### Table of formation energy and volume per atom for crystals of space group P3m1

The table lists the calculated formation energy and volume per atom of 10 crystals of space group P3m1, obtained with LDA in SIESTA 5.4.2. The mean atomic mass follows from the formula and is not a calculated result.

| crystal | formation energy (eV/atom) | mean atomic mass (u) | volume per atom (Å³) |
|---|---|---|---|
| AlBAsN | -0.533 | 32 | 13.4 |
| SiGe2Sn3C2 | 0.544 | 69 | 19.4 |
| CuAgCl2 | -0.507 | 61 | 20.5 |
| GeSnSe2S2 | -0.374 | 69 | 21.3 |
| SiGe6Sn | 0.047 | 73 | 23.7 |
| Zn2PI | -0.308 | 72 | 24.2 |
| Hg3SeS2 | -0.307 | 124 | 26.0 |
| Hg6Se5S | -0.251 | 136 | 27.0 |
| ZrGe3Sn4 | 0.219 | 98 | 29.6 |
| AuPb2SbTe5 | -0.132 | 152 | 29.7 |

Among these crystals, AuPb2SbTe5 has the largest volume per atom, at 29.7 Å³, and AlBAsN the smallest volume per atom, at 13.4 Å³. Crystals with a higher mean atomic mass tend to have a larger volume per atom. One exception is SiGe2Sn3C2, whose mean atomic mass (69 u) is higher than that of CuAgCl2 (61 u) while its volume per atom (19.4 Å³) is smaller than that of CuAgCl2 (20.5 Å³).